# The outward shift of the neighbours, maximum shift of a host atom and defect formation energy of point defects in crystals that contain gallium

The table below lists the outward shift of the neighbours, maximum shift of a host atom and defect formation energy of 11 point defects in crystals that contain gallium, all of which I calculated with PET-OMat-S in UPET.

```
crystal       crystal structure                                                       defect  mean outward shift of neighbours (Å)  max. shift of a host atom (Å)  defect formation energy (eV)
Al5GaAs2N4                 P3m1                   Al vacancy (site 4 of 5), cell of 35 atoms                                 0.400                          0.403                          2.72
Ga2O3                      R-3c                                 Ga vacancy, cell of 39 atoms                                 0.183                          0.270                          8.56
Ga2In3Sb2As3                R3m  In-on-Ga antisite (next to 1 As and 3 Sb), cell of 30 atoms                                 0.133                          0.136                          0.21
Al2Ga4As5N                   Pm            As-on-Ga antisite (site 1 of 4), cell of 24 atoms                                 0.090                          0.288                          1.55
GaIn6Sb7                    R3m            In-on-Sb antisite (site 5 of 7), cell of 42 atoms                                -0.007                          0.034                          1.22
Li2AlGaTe4                  I-4                          Al-on-Ga antisite, cell of 32 atoms                                -0.016                          0.019                         -0.35
AlGa5As6                     Pm                   Ga vacancy (site 1 of 5), cell of 23 atoms                                -0.132                          0.262                          3.04
Al3Ga2In3N8                P3m1            Ga-on-In antisite (site 1 of 3), cell of 48 atoms                                -0.159                          0.181                         -1.55
AlGaIn2Sb4                P-4m2  Ga-on-Sb antisite (next to 2 Ga and 2 In), cell of 32 atoms                                -0.166                          0.194                          0.99
Ga2InP3                   I-4m2                                 In vacancy, cell of 29 atoms                                -0.296                          0.345                          3.57
Ga3In2Sb5                   R3m                   Sb vacancy (site 2 of 5), cell of 29 atoms                                -0.302                          0.626                          1.75
```

As far as I can see, the maximum shift of a host atom tends to be larger where the defect formation energy is higher, with some exceptions. For the Ga vacancy in Ga2O3 and the Sb vacancy in Ga3In2Sb5, the relation is reversed. The defect formation energy of the Ga vacancy in Ga2O3 is higher (8.56 eV against 1.75 eV), but its maximum shift of a host atom is smaller (0.270 Å against 0.626 Å). I found the largest maximum shift of a host atom for the Sb vacancy in Ga3In2Sb5, at 0.626 Å, while the smallest belongs to the Al-on-Ga antisite in Li2AlGaTe4, at 0.019 Å. For the defects, which are neutral, the energies are calculated with the pure elements as the source and sink of atoms.